Crystals that contain lead: volume per atom, minimum direct gap and density

We calculated the volume per atom, minimum direct gap and density for 10 crystals that contain lead using AM05 in Quantum ESPRESSO 7.5, and the results are gathered in the table.

```
crystal	volume per atom (Å³)	minimum direct gap (eV)	density (g/cm³)
CsPbCl3 (cubic perovskite)	36.37	1.99	4.076
PbS (rock salt)	26.00	0.30	7.640
Ba2ZrPbO6 (P4/mmm)	15.22	1.75	7.298
SnPbTe2 (R-3m)	32.46	0.27	7.432
HfSnPb2O6 (P4/mmm)	13.80	2.43	9.716
PbSe (rock salt)	28.67	0.26	8.287
PbZrO3 (P4mm)	14.54	2.66	7.910
PbClF (half-Heusler)	23.27	4.10	6.223
CsPbBr3 (cubic perovskite)	41.99	1.64	4.585
PbTiO3 (cubic perovskite)	12.11	1.61	8.309
```

The volume per atom mostly runs against the density. Crystals whose density is higher generally show a smaller volume per atom. A case that breaks the pattern is PbSe. Its density of 8.287 g/cm³ is higher than the 7.298 g/cm³ of Ba2ZrPbO6, and yet its volume per atom, at 28.67 Å³, is larger than the 15.22 Å³ of Ba2ZrPbO6. Why is PbSe denser than Ba2ZrPbO6 despite its larger volume per atom? Its atoms weigh more on average, 143.1 u compared with 66.9 u, and density is just mean atomic mass over volume per atom. Ba2ZrPbO6 and SnPbTe2 have nearly the same density (7.298 g/cm³ and 7.432 g/cm³), but their volumes per atom differ clearly: 15.22 Å³ against 32.46 Å³.